Listed below are the density and shear modulus of 12 crystals that contain yttrium. The numbers come from calculations with MACE-MPA-0 as the method and MACE as the code.

```
crystal,structure,density (g/cm³),shear modulus (GPa)
LaYAl2O6,P-3m1,4.873,35
Y2Sc4AlInN8,Fmmm,5.222,119
Y6MoO12,R-3,5.145,60
Y4AlPd4Bi,P4/m,7.472,24
YGa3,Cu3Au type,6.298,41
Y5ScAs3Te3,Cm,5.752,41
YAl6InO12,P1,4.167,69
YSc2BiO6,P-6m2,5.592,56
YPtBi,half-Heusler,10.706,35
YAl3,Cu3Au type,3.632,60
YS,rock salt,4.726,48
Y3Al3NiPd2,P-6,5.767,33
```

In most pairs of crystals, the one with the higher shear modulus has the lower density. The shear modulus of Y2Sc4AlInN8 is higher than that of YS, 119 GPa compared with 48 GPa, and still its density is higher: 5.222 g/cm³ for Y2Sc4AlInN8, 4.726 g/cm³ for YS. The comparison of YSc2BiO6 with LaYAl2O6 shows yet another exception of the same kind. With 56 GPa, YSc2BiO6 has the higher shear modulus (against 35 GPa for LaYAl2O6), and still its density, 5.592 g/cm³, is higher than the 4.873 g/cm³ obtained for LaYAl2O6.